## The lattice parameter a and band gap of crystals with the spinel structure as calculated

Calculations with SCAN in VASP supply the lattice parameter a and band gap of 11 crystals with the spinel structure, and the table collects the results.

| crystal | a (Å) | band gap (eV) |
|---|---|---|
| MgGa2O4 | 8.3337 | 4.014 |
| Al2CdSe4 | 10.8427 | 1.975 |
| ZrSi2N4 | 8.2349 | 3.541 |
| MgIn2O4 | 8.9327 | 2.522 |
| MgCo2S4 | 9.7450 | 1.337 |
| Si2GeN4 | 7.8818 | 3.649 |
| MgCr2O4 | 8.3449 | 2.258 |
| MgTi2O4 | 8.4446 | 0.000 |
| Ga2CdS4 | 10.3965 | 1.919 |
| CaCo2S4 | 10.1090 | 1.498 |
| Al2CdTe4 | 11.7748 | 1.073 |

Of all the crystals in the table, Al2CdTe4 has the largest lattice parameter a, at 11.7748 Å, whereas Si2GeN4 has the smallest lattice parameter a, at 7.8818 Å. A general trend links the two properties, in that a larger band gap usually comes with a smaller lattice parameter a. Al2CdSe4 and MgTi2O4 run against this tendency. Al2CdSe4 has the larger band gap (1.975 eV against 0.000 eV), while its lattice parameter a of 10.8427 Å is larger than the 8.4446 Å of MgTi2O4. A mean lattice parameter a of 11.0047 Å is found for the 3 crystals that contain cadmium, against 8.7533 Å for all the rest.